**Bulk moduli computed for crystals of two elements**

Below are the bulk moduli of 10 crystals of two elements. The calculations used PBE0+D3(BJ) as implemented in the unnamed code. No calculation is needed for the mean atomic mass, since the formula determines it.

| crystal | structure | bulk modulus (GPa) | mean atomic mass (u) |
|---|---|---|---|
| Na2O | antifluorite | 59 | 20.7 |
| ZrO2 | fluorite | 273 | 41.1 |
| FeAl | CsCl type | 215 | 41.4 |
| SrF2 | fluorite | 74 | 41.9 |
| NiAl | CsCl type | 191 | 42.8 |
| RuAl | CsCl type | 245 | 64.0 |
| Rb2S | antifluorite | 19 | 67.7 |
| HgF2 | fluorite | 106 | 79.5 |
| PtAl2 | fluorite | 152 | 83.0 |
| PdIn | CsCl type | 152 | 110.6 |

ZrO2 has the highest bulk modulus in the table, 273 GPa, and Rb2S has the lowest bulk modulus, 19 GPa. The mean atomic mass does not follow the bulk modulus in any clear way here. The 4 crystals that contain aluminium have a mean bulk modulus of 201 GPa, the others a mean of 114 GPa.